### Crystals of three elements: refractive index at 193 nm, reflectance at 589 nm and minimum direct gap

All values in this table were calculated with mBJ, using VASP. It covers the refractive index at 193 nm, reflectance at 589 nm and minimum direct gap of 9 crystals of three elements. The structures were not relaxed in these runs. They had been relaxed earlier with HSE06.

| crystal | refractive index at 193 nm | reflectance at 589 nm (%) | minimum direct gap (eV) |
|---|---|---|---|
| GeSnO3 (cubic perovskite) | 0.9 | 18.09 | 3.2 |
| SiGeO4 (I-4) | 1.5 | 2.84 | 7.8 |
| HfGeO3 (cubic perovskite) | 1.5 | 20.66 | 2.6 |
| LaYO3 (cubic perovskite) | 1.7 | 21.70 | 1.9 |
| Mg5ZnO6 (P-6m2) | 1.7 | 4.94 | 4.6 |
| SrSnO3 (I4/mcm) | 2.1 | 8.77 | 3.5 |
| Mg3BN3 (P4/mmm) | 2.3 | 11.96 | 1.5 |
| GeSiO3 (cubic perovskite) | 2.4 | 17.42 | 3.3 |
| Sc2Ge2O7 (C2/m) | 2.4 | 7.60 | 5.9 |

As a rule, where the minimum direct gap was larger, the reflectance at 589 nm was lower. The trend did not hold for GeSnO3 compared with Mg3BN3. Although GeSnO3 had the larger minimum direct gap (3.2 eV versus 1.5 eV), its reflectance at 589 nm (18.09 %) was higher than that of Mg3BN3 (11.96 %).